### Comparing crystals of space group R-3m by mean nearest-neighbour distance, Fermi velocity and lattice parameter c

The table below lists the mean nearest-neighbour distance, Fermi velocity and lattice parameter c of 7 crystals of space group R-3m, all calculated with SG4 in VASP.

```
crystal,mean nearest-neighbour distance (Å),mean Fermi velocity (×10⁵ m/s),c (Å)
ScHfN2,2.231,8.8,15.515
TaGaO2,2.138,7.0,21.105
ScTiN2,2.141,6.0,15.056
CoPtO2,1.912,6.0,17.736
NbGaO2,2.119,5.6,20.694
CoPdO2,1.909,4.6,17.634
VGaO2,2.001,3.1,19.547
```

One trend stands out: when the mean nearest-neighbour distance is larger, the Fermi velocity is in most cases higher too. Exceptions do occur, such as NbGaO2 compared with CoPtO2. With 2.119 Å against 1.912 Å, NbGaO2 has the larger mean nearest-neighbour distance, but its Fermi velocity (5.6 ×10⁵ m/s) is lower than that of CoPtO2 (6.0 ×10⁵ m/s). Here is a series in which only one element moves down its group: VGaO2 3.1 ×10⁵ m/s, NbGaO2 5.6 ×10⁵ m/s, TaGaO2 7.0 ×10⁵ m/s. The Fermi velocity grows with each step.